**The substitution energy, change in volume per atom and density of states near the Fermi level of tellurium-doped crystals that contain phosphorus**

Calculated substitution energy, change in volume per atom and density of states near the Fermi level are given for 6 tellurium-doped crystals that contain phosphorus. The calculations were done with r2SCAN in VASP 6.6.1.

```
crystal  crystal structure                      defect  substitution energy (eV)  change in volume (%)  DOS within 0.4 eV of the Fermi level (states/eV per atom)
Nb4CoP              P4/mcc  Te-doped, cell of 24 atoms                       3.2                 3.438                                                      0.780
Ir2P          antifluorite  Te-doped, cell of 24 atoms                       3.1                 3.436                                                      0.273
Al4PN3                P3m1  Te-doped, cell of 32 atoms                       2.5                 1.239                                                      0.080
InBP2                  R3m  Te-doped, cell of 28 atoms                       2.1                 2.538                                                      0.198
LaRu2P2             I4/mmm  Te-doped, cell of 25 atoms                       1.7                 2.800                                                      0.464
In3Sb2P               P3m1  Te-doped, cell of 24 atoms                       0.0                 1.479                                                      0.120
```

Of all entries, the change in volume per atom of Te-doped Nb4CoP is largest (3.438 %). That of Te-doped Al4PN3 is smallest (1.239 %). In most cases, a larger change in volume per atom goes with a higher density of states near the Fermi level. Exceptions may occur. One exception is Te-doped Ir2P compared with Te-doped LaRu2P2: Te-doped Ir2P has the larger change in volume per atom of the two (3.436 % against 2.800 %), yet its density of states near the Fermi level is lower (0.273 states/eV per atom against 0.464 states/eV per atom). Compare Te-doped Nb4CoP and Te-doped Ir2P. Their change in volume per atom is close (3.438 %, 3.436 %). Their density of states near the Fermi level clearly differs (0.780 states/eV per atom, 0.273 states/eV per atom). All defects are taken as neutral, and their energies refer to atoms exchanged with the pure elements.